Calculations with LDA in GPAW 26.7.0 with local orbitals were carried out for 17 crystals of four elements, and the resulting densities of states near the Fermi level are tabulated below. All structures had been relaxed with r2SCAN+D3(BJ) before the values were calculated. The mean atomic mass is not a calculated result but follows from the formula.

```
crystal	mean atomic mass (u)	DOS within 0.2 eV of the Fermi level (states/eV per atom)
TaReTe2S2 (P-6m2)	114.41	0.722
NbReSe2S2 (P-6m2)	83.53	0.675
NbAlAs2I2 (P2/m)	87.26	0.644
ReWSe2S2 (P3m1)	98.69	0.621
TaMoTe2S2 (P-6m2)	99.37	0.580
NbAlAs2Br2 (P2/m)	71.59	0.530
NbAlAs2Cl2 (P2/m)	56.77	0.410
GaIn2SeS3 (P3m1)	67.79	0.409
ReWSe2S2 (P-6m2)	98.69	0.392
ZrTaSe2S2 (Pm)	82.37	0.383
TiSiP2I2 (Pm)	65.28	0.303
TiWSe2S2 (P3m1)	75.63	0.287
ZrHfTe2Se2 (P-3m1)	113.81	0.254
ZrSnSe2S2 (Cm)	72.00	0.235
TiPtTe2Se2 (Pm)	109.35	0.235
HfSnSe2S2 (P2/m)	86.54	0.227
HfTiSe2S2 (P2/m)	74.74	0.156
```

The density of states near the Fermi level ranges from 0.156 states/eV per atom for HfTiSe2S2 to 0.722 states/eV per atom for TaReTe2S2. Sorting by the density of states near the Fermi level does not bring the mean atomic mass into any recognisable order. Crystals that contain hafnium, 3 in number, have a mean density of states near the Fermi level of 0.212 states/eV per atom. For the others the mean is 0.459 states/eV per atom. The series NbAlAs2Cl2 0.410 states/eV per atom, NbAlAs2Br2 0.530 states/eV per atom, NbAlAs2I2 0.644 states/eV per atom follows one element down its group, and the density of states near the Fermi level is higher at each step.

Calculations of this kind do not establish that every crystal listed can be synthesised, and some are known only as hypothetical structures.